### Computed band gap, effective hole mass and effective electron mass for crystals of four elements

Below are band gap, effective hole mass and effective electron mass of 10 crystals of four elements, calculated with PBEsol+SOC using GPAW. Relaxation was done separately, with PBEsol. Mean atomic mass comes straight from the formula, not from the calculations.

| crystal | structure | band gap (eV) | mean atomic mass (u) | hole mass (mₑ) | electron mass (mₑ) |
|---|---|---|---|---|---|
| MgCd3Se2S2 | Cmm2 | 1.1 | 73 | 0.30 | 0.12 |
| Mg2ZnCdTe4 | P-4m2 | 1.1 | 92 | 0.24 | 0.11 |
| Sc2AlInN4 | I-4m2 | 1.3 | 36 | 0.65 | 0.46 |
| CaZn2CdO4 | Amm2 | 0.8 | 43 | 0.67 | 0.20 |
| Al3GaAs2P2 | Pm | 1.1 | 45 | 0.25 | 0.22 |
| CsKMgTe2 | P-4m2 | 1.1 | 90 | 0.99 | 0.24 |
| Li3VTe3S | R3m | 0.6 | 61 | 0.80 | 1.65 |
| Li3NbTe3S | R3m | 1.3 | 66 | 0.92 | 1.37 |
| MgScSe2I | I-4m2 | 1.6 | 71 | 1.15 | 0.58 |
| ZnCd3Se2S2 | Cmm2 | 0.7 | 78 | 0.21 | 0.09 |

The effective electron mass and the effective hole mass tend to move together: larger effective electron mass, larger effective hole mass. Li3VTe3S breaks the pattern relative to CsKMgTe2, with a larger effective electron mass (1.65 mₑ vs 0.24 mₑ) but a smaller effective hole mass (0.80 mₑ vs 0.99 mₑ). MgScSe2I has the largest effective hole mass (1.15 mₑ), ZnCd3Se2S2 the smallest (0.21 mₑ).